For 7 crystals that contain copper, the table gives the maximum zone-centre phonon frequency without LO shift, minimum optical phonon frequency and mean nearest-neighbour distance as obtained from PBE+D3(BJ) calculations carried out with CP2K.

```json
[
  {"crystal": "GaCuI4 (P2/m)", "max. phonon at Γ, no LO shift (cm⁻¹)": 153, "min. optical phonon at Γ (cm⁻¹)": -126, "mean nearest-neighbour distance (Å)": 2.8267},
  {"crystal": "CuSn4 (Ccce)", "max. phonon at Γ, no LO shift (cm⁻¹)": 153, "min. optical phonon at Γ (cm⁻¹)": -62, "mean nearest-neighbour distance (Å)": 2.7876},
  {"crystal": "ZnAlCuSb2 (Pmmm)", "max. phonon at Γ, no LO shift (cm⁻¹)": 283, "min. optical phonon at Γ (cm⁻¹)": -108, "mean nearest-neighbour distance (Å)": 2.6623},
  {"crystal": "GaCuCl4 (P2/m)", "max. phonon at Γ, no LO shift (cm⁻¹)": 285, "min. optical phonon at Γ (cm⁻¹)": -28, "mean nearest-neighbour distance (Å)": 2.4036},
  {"crystal": "ZnAlCuP2 (Pmmm)", "max. phonon at Γ, no LO shift (cm⁻¹)": 340, "min. optical phonon at Γ (cm⁻¹)": -120, "mean nearest-neighbour distance (Å)": 2.4415},
  {"crystal": "Cu2O (Pn-3m)", "max. phonon at Γ, no LO shift (cm⁻¹)": 639, "min. optical phonon at Γ (cm⁻¹)": 64, "mean nearest-neighbour distance (Å)": 1.8511},
  {"crystal": "GaInCu2O4 (P-3m1)", "max. phonon at Γ, no LO shift (cm⁻¹)": 708, "min. optical phonon at Γ (cm⁻¹)": 24, "mean nearest-neighbour distance (Å)": 1.9246}
]
```

Of the crystals listed, Cu2O has the highest minimum optical phonon frequency, 64 cm⁻¹, and GaCuI4 the lowest, -126 cm⁻¹. There is a general tendency in the table for the minimum optical phonon frequency to be lower when the mean nearest-neighbour distance is larger.

CuSn4 and ZnAlCuP2 go against this trend. CuSn4 has the larger mean nearest-neighbour distance of the two (2.7876 Å against 2.4415 Å), yet its minimum optical phonon frequency, -62 cm⁻¹, is higher than that of ZnAlCuP2, -120 cm⁻¹. In mean nearest-neighbour distance, GaCuCl4 and ZnAlCuP2 hardly differ (2.4036 Å against 2.4415 Å). In minimum optical phonon frequency, however, they are well apart, at -28 cm⁻¹ and -120 cm⁻¹. When reading the phonon table, keep in mind that a negative value is the usual way of writing an imaginary frequency. Even a single one is enough to conclude that the structure is not stable in this form.